For this table we took 9 crystals of space group C2 and ran PBEsol calculations in the unnamed plane-wave code to get their formation energy, Debye temperature, effective hole mass and volume per atom.

```
crystal	formation energy (eV/atom)	elastic Debye temperature (K)	hole mass (mₑ)	volume per atom (Å³)
SiC3O8	-1.406	862	1.79	8.63
LaYNb2O8	-3.218	455	1.79	12.82
Lu4S5O	-2.232	255	0.94	21.07
Si2GeSnO8	-2.160	329	3.42	15.35
Al2Ga4As3P3	-0.405	394	0.20	21.43
Ga2Cu2Te3S	-0.307	255	0.18	24.38
Ga2Cu2SeS3	-0.578	342	0.28	19.02
Mg2Ge2AsP3	-0.279	346	0.24	22.56
LuYSi2O7	-3.290	498	2.57	12.71
```

As a tendency rather than a strict rule, the crystals with the larger volumes per atom had the lower Debye temperatures. One exception was Al2Ga4As3P3 against Si2GeSnO8. Al2Ga4As3P3 had the larger volume per atom (21.43 Å³ against 15.35 Å³), yet its Debye temperature was higher, 394 K against 329 K. Among the 3 crystals that contain silicon, the average Debye temperature was 563 K, against 341 K among all the others.